# The minimum direct gap and electron affinity of films with (11-20) faces

For 12 films with (11-20) faces, the minimum direct gap and electron affinity were calculated with r2SCAN+rVV10 using the unnamed plane-wave code, and the results are collected in the following table. The atomic positions and cell shapes were optimized in advance with another method, PBEsol.

```
crystal            crystal structure                    film  minimum direct gap (eV)  electron affinity (eV)
La3YO6(11-20)                   P3m1                   7.7 Å                    3.250                    1.04
NaMoSO(11-20)                    R3m                   6.1 Å                    0.479                    2.94
AlIn4As2P3(11-20)                R3m                   4.2 Å                    2.231                    3.59
In3AsPN(11-20)                  P3m1                   4.0 Å                    1.892                    3.75
Zn3Hg2TeS4(11-20)                  –  8 Å, Te at the surface                    1.856                    3.90
AlInAsP(11-20)                   R3m                  12.2 Å                    1.683                    4.10
Al2GaSb3(11-20)                 P3m1                   8.7 Å                    1.312                    4.13
Zn3Hg2SeS4(11-20)                  –  8 Å, Se at the surface                    1.803                    4.21
CdHg4Te4Se(11-20)                R3m                   9.1 Å                    0.984                    4.25
Zn3Hg2S5(11-20)                    –   8 Å, S at the surface                    1.830                    4.28
GeSnPb3C3(11-20)                P3m1                   7.9 Å                    0.407                    4.51
GaIn3AsN3(11-20)                P3m1                   7.1 Å                    0.330                    4.58
```

As a rule, though not without exceptions, the crystals whose minimum direct gap is larger are those whose electron affinity is smaller. The comparison of Zn3Hg2S5(11-20) with NaMoSO(11-20) runs against this pattern. Although Zn3Hg2S5(11-20) has a larger minimum direct gap (1.830 eV versus 0.479 eV), its electron affinity of 4.28 eV is larger than that of NaMoSO(11-20) (2.94 eV). The largest electron affinity in the table belongs to GaIn3AsN3(11-20) (4.58 eV), while La3YO6(11-20) has the smallest (1.04 eV).